# Point defects in crystals that contain indium: distance to the site's neighbours, change in volume per atom and gap between filled and empty levels

I calculated the distance to the site's neighbours, change in volume per atom and gap between filled and empty levels of 8 point defects in crystals that contain indium with r2SCANh, using the unnamed code, and the table lists the results.

| crystal | crystal structure | defect | mean distance to neighbours (Å) | change in volume (%) | gap between filled and empty levels (eV) |
|---|---|---|---|---|---|
| InAs | zinc blende | 12.5% B | 2.243 | -7.7 | 0.3 |
| GaInTe2 | I4/mcm | 25% S | 2.287 | -4.8 | 0.4 |
| InCuSe2 | I-42d | Re-doped, cell of 32 atoms | 2.411 | -1.7 | 0.6 |
| ZnIn2SnAs4 | I-42m | P-doped, cell of 32 atoms | 2.521 | -0.7 | 0.7 |
| MgInAg2F7 | Imma | Hg-doped, cell of 44 atoms | 2.316 | -0.1 | 0.7 |
| In3AgP2Se2 | P-4m2 | Tl-doped, cell of 32 atoms | 2.598 | 0.4 | 0.9 |
| InN | wurtzite | Na-doped, cell of 48 atoms | 2.348 | 0.8 | 0.4 |
| CrIn2TeO8 | Cmmm | F-doped, cell of 24 atoms | 2.003 | 1.0 | 1.4 |

Of the crystals listed, F-doped CrIn2TeO8 has the largest change in volume per atom, 1.0 %, and InAs with 12.5% B the smallest, -7.7 %. Where one crystal has a larger gap between filled and empty levels than another, its change in volume per atom is usually larger too. The tendency does not hold for P-doped ZnIn2SnAs4 and Na-doped InN: with 0.7 eV the gap between filled and empty levels of P-doped ZnIn2SnAs4 is larger than the 0.4 eV of Na-doped InN, while the change in volume per atom of P-doped ZnIn2SnAs4, -0.7 %, is smaller than that of Na-doped InN, 0.8 %.